**Crystals that contain sulfur and their density and mean nearest-neighbour distance**

I ran MACE-MPA-0+D3(BJ) calculations in MACE for 17 crystals that contain sulfur. The table gives their density and mean nearest-neighbour distance. The mean atomic mass is not a result of the calculations. It follows from the formula.

| crystal | mean atomic mass (u) | density (g/cm³) | mean nearest-neighbour distance (Å) |
|---|---|---|---|
| Al2SeS (P-3m1) | 41.2 | 3.0 | 2.3778 |
| NaLiY2S4 (C2/m) | 42.0 | 3.4 | 2.7270 |
| AlGaIn2S6 (Cm) | 51.9 | 4.2 | 2.3856 |
| Al2Ag2SeS3 (C2) | 55.6 | 4.3 | 2.3478 |
| Ga8Se5S3 (P3m1) | 65.6 | 4.6 | 2.4152 |
| CdAg2GeS4 (Pmn2_1) | 66.1 | 4.8 | 2.3424 |
| Mg2ZnCdSe2S2 (C2/m) | 56.1 | 4.9 | 2.6070 |
| In2SeS (Pm) | 85.2 | 4.9 | 2.5667 |
| Sb4S3O3 (C2) | 63.1 | 5.0 | 2.1729 |
| Cd4Pb2SeS5 (P3m1) | 91.9 | 5.3 | 2.6265 |
| Y2Cu2SeSO2 (Imma) | 56.0 | 6.0 | 2.3288 |
| Bi2Sb6Te6SeS5 (Pm) | 107.7 | 6.3 | 2.8800 |
| Mo4Se7S (R3m) | 80.7 | 6.8 | 2.4911 |
| Hg4TeSO8 (P2) | 77.9 | 6.9 | 1.8209 |
| Hf4Se7S (Cm) | 108.2 | 7.6 | 2.6298 |
| W4SeS7 (Cm) | 86.6 | 7.9 | 2.4168 |
| W2Se3S (P2/m) | 106.1 | 8.9 | 2.4801 |

Crystals with a higher density mostly have a higher mean atomic mass as well. It is a tendency, not a strict rule. Compare Y2Cu2SeSO2 with CdAg2GeS4. Y2Cu2SeSO2 has the higher density of the two, 6.0 g/cm³ against 4.8 g/cm³. Its mean atomic mass is still lower, 56.0 u against 66.1 u. The atoms of CdAg2GeS4 are heavier than those of Y2Cu2SeSO2. Even so, CdAg2GeS4 is less dense. Each atom in CdAg2GeS4 has 22.8 Å³ of space, against 15.4 Å³ in Y2Cu2SeSO2. Since density is mean atomic mass divided by volume per atom, the extra room outweighs the extra mass. 3 crystals in the table contain aluminium. Their mean density is 3.8 g/cm³, against 6.0 g/cm³ for the others. W2Se3S has the highest density in the table, at 8.9 g/cm³. Al2SeS has the lowest, at 3.0 g/cm³.